We report here the bulk modulus, transverse speed of sound, longitudinal speed of sound and density of 14 crystals of space group Cmmm that contain platinum, as calculated at the PET-OMat-S level in UPET 0.3.1.

```
crystal      bulk modulus (GPa)  transverse speed of sound (km/s)  longitudinal speed of sound (km/s)  density (g/cm³)
AlIn3Pt2                     91                               1.6                                 3.6            9.873
CaAg2Pt3                    104                               1.9                                 3.7           11.818
LaCuPt4                     155                               2.0                                 4.0           14.837
LaCu2Pt3                    141                               2.0                                 4.0           13.323
FeCoPt2                     136                               2.5                                 4.1           15.239
CrPt5                       220                               2.0                                 4.1           18.869
YNi2Pt3                     166                               2.2                                 4.4           13.332
CoNiPt2                     182                               2.4                                 4.4           15.765
TaNbAl10Pt4                 137                               2.4                                 4.8            8.857
Al6Ni2CuPt3                 162                               2.2                                 4.9            9.381
MnFe6Pt                     158                               2.6                                 5.0           10.063
CoNi2Pt                     199                               2.8                                 5.1           12.608
Al4Ni3Pt                    164                               2.7                                 5.6            7.819
Al3PtRu2                    195                               3.3                                 5.9            9.614
```

- Al3PtRu2 shows the highest longitudinal speed of sound (5.9 km/s) and AlIn3Pt2 the lowest (3.6 km/s).
- Broadly speaking, the transverse speed of sound follows the longitudinal speed of sound: where one is higher, the other is usually higher.
- This tendency is not without exceptions. Al6Ni2CuPt3 has a higher longitudinal speed of sound than FeCoPt2 (4.9 km/s against 4.1 km/s), yet its transverse speed of sound is lower (2.2 km/s against 2.5 km/s).
- Crystals that contain aluminium, of which there are 5, show a mean longitudinal speed of sound of 5.0 km/s, against 4.3 km/s for the rest of the table.